### Comparison of crystals of space group Amm2 that contain chlorine by formation energy and density

This entry collects 6 crystals of space group Amm2 that contain chlorine. For each one, the formation energy and density were calculated with PET-OMat-S, and the runs were done in UPET.

| crystal | formation energy (eV/atom) | density (g/cm³) |
|---|---|---|
| Sr2Zr2Bi3Cl3 | -1.0673 | 5.503 |
| Li2Ta2P3Cl3 | -0.6699 | 5.130 |
| Sr2Zr2Sb3Cl3 | -1.2010 | 4.427 |
| Sr2Zr2P3Cl3 | -1.4249 | 3.660 |
| Rb2CaSnBrCl5 | -1.9307 | 2.797 |
| Li2BrCl | -1.7232 | 2.598 |

The highest density in the table belongs to Sr2Zr2Bi3Cl3, at 5.503 g/cm³. At the other end, Li2BrCl has the lowest density, at 2.598 g/cm³. The formation energy mostly follows the density. Crystals whose density is higher generally show a higher formation energy. Sr2Zr2Bi3Cl3 runs against this trend. Its density is higher than that of Li2Ta2P3Cl3 (5.503 g/cm³ against 5.130 g/cm³), yet its formation energy is lower (-1.0673 eV/atom against -0.6699 eV/atom). Among these crystals, 3 contain zirconium. Their mean density is 4.530 g/cm³, while the rest have a mean density of 3.508 g/cm³.